# Calculated band gaps of crystals of four elements

This page gives calculated band gaps for 7 crystals of four elements. The calculations were done in the unnamed plane-wave code at the r2SCANh+SOC level. These calculations start from structures that had already been relaxed with r2SCAN. The mean atomic mass in the table comes straight from the formula, not from the calculations.

```
crystal     structure  mean atomic mass (u)  band gap (eV)
SrPtTeO6         P312                    56            3.5
Zn5TeSeS3         R3m                    63            1.0
Cu2ZnSnS4       I-42m                    55            1.0
Zn2GeSnAs4        I-4                    78            0.8
Cu2HgSnS4       I-42m                    72            0.5
Cd5TeSeS3         R3m                    86            0.5
Cd2GeSnAs4        I-4                    89            0.4
```

The band gap ranges from 0.4 eV for Cd2GeSnAs4 up to 3.5 eV for SrPtTeO6. There is a rough trend that the band gap is smaller where the mean atomic mass is higher. The trend breaks for SrPtTeO6 and Cu2ZnSnS4. SrPtTeO6 has a mean atomic mass of 56 u and Cu2ZnSnS4 one of 55 u, yet the band gap is 3.5 eV for SrPtTeO6 and 1.0 eV for Cu2ZnSnS4, so larger for SrPtTeO6. The mean band gap is 1.7 eV for the 3 crystals that contain tellurium and 0.7 eV for all other crystals in the table.